I ran r2SCAN+D3(BJ) calculations in VASP 6.6.1 for 10 crystals that contain hafnium, and the table collects the resulting density and density of states near the Fermi level.

| crystal | structure | density (g/cm³) | DOS within 0.2 eV of the Fermi level (states/eV per atom) |
|---|---|---|---|
| HfMoS4 | Cm | 5.71 | 0.5 |
| Hf2TeSeS2 | P3m1 | 7.00 | 0.2 |
| HfSnSe2S2 | P2/m | 5.86 | 0.1 |
| HfPtTeSe3 | Pm | 8.46 | 0.1 |
| ZrHfSnTe6 | P3m1 | 6.75 | 0.2 |
| Hf2SnTe2Se4 | P3m1 | 7.10 | 0.1 |
| HfSnTe2Se2 | Pm | 6.66 | 0.2 |
| HfTaSe4 | P-3m1 | 7.95 | 0.4 |
| ZrHfTe2Se2 | P2/m | 6.67 | 0.1 |
| HfPtTe4 | P2/m | 8.46 | 0.3 |

I could not see any consistent connection between the densities and the densities of states near the Fermi level in this set. The mean density is 6.19 g/cm³ for the 3 crystals that contain sulfur and 7.44 g/cm³ for all the others.